**Calculated maximum atomic spin moment and maximum gap near the Fermi level for point defects in crystals that contain aluminium**

Listed below are 6 point defects in crystals that contain aluminium with their maximum atomic spin moment and maximum gap near the Fermi level, all calculated in FLEUR with PBEsol.

| crystal | crystal structure | defect | max. spin moment of an atom (μB) | max. gap near the Fermi level (eV) |
|---|---|---|---|---|
| AlCl3 | – | 16.7% Se, sheet | 0.57 | 3.55 |
| LiAlO2 | R-3m | Al vacancy, cell of 27 atoms | 0.33 | 6.21 |
| AlN | rock salt | Sn-doped, cell of 54 atoms | 0.27 | 3.55 |
| Al5GaN6 | P31m | 20% Cd | 0.15 | 2.29 |
| ScAlGa2N4 | P-42m | 25% C | 0.36 | 1.59 |
| LaAlO3 | R-3c | Pb-doped, cell of 40 atoms | 0.16 | 3.85 |

At 0.57 μB, the maximum atomic spin moment of AlCl3 with 16.7% Se is the largest in the table. That of Al5GaN6 with 20% Cd, at 0.15 μB, is the smallest. The maximum gap near the Fermi level and the maximum atomic spin moment vary here without a clear connection.